## Gap between filled and empty levels and maximum atomic spin moment computed for a set of point defects in crystals that contain magnesium

This table records the gap between filled and empty levels and maximum atomic spin moment obtained for 6 point defects in crystals that contain magnesium. All values were calculated with revPBE in SIESTA 5.4.2. Structural relaxation had been done earlier with LDA, and those structures were used as input.

| crystal | crystal structure | defect | gap between filled and empty levels (eV) | max. spin moment of an atom (μB) |
|---|---|---|---|---|
| Mg2TiGeO6 | R3 | Bi-doped, cell of 40 atoms | 0.26 | 0.2 |
| Mg4Se3S | R3m | Mg vacancy (site 2 of 4), cell of 31 atoms | 0.32 | 0.5 |
| MgTiBi2O6 | R3 | Ti-on-Bi antisite (site 2 of 2), cell of 30 atoms | 0.22 | 0.4 |
| MgSiO3 | C2/m | N-doped, cell of 30 atoms | 0.71 | 0.7 |
| Mg2SiSnN4 | I-4 | Mg vacancy (site 1 of 2), cell of 31 atoms | 0.51 | 0.5 |
| MgZnO2 | R-3m | Ag-doped, cell of 28 atoms | 0.00 | 0.4 |

Of all entries, the maximum atomic spin moment of N-doped MgSiO3 was largest (0.7 μB), and that of Bi-doped Mg2TiGeO6 was smallest (0.2 μB). As a tendency, the maximum atomic spin moment was larger for crystals with a larger gap between filled and empty levels. Bi-doped Mg2TiGeO6 and Ag-doped MgZnO2 did not follow this tendency. Bi-doped Mg2TiGeO6 had the larger gap between filled and empty levels of the two (0.26 eV against 0.00 eV), but its maximum atomic spin moment of 0.2 μB was smaller than the 0.4 μB of Ag-doped MgZnO2.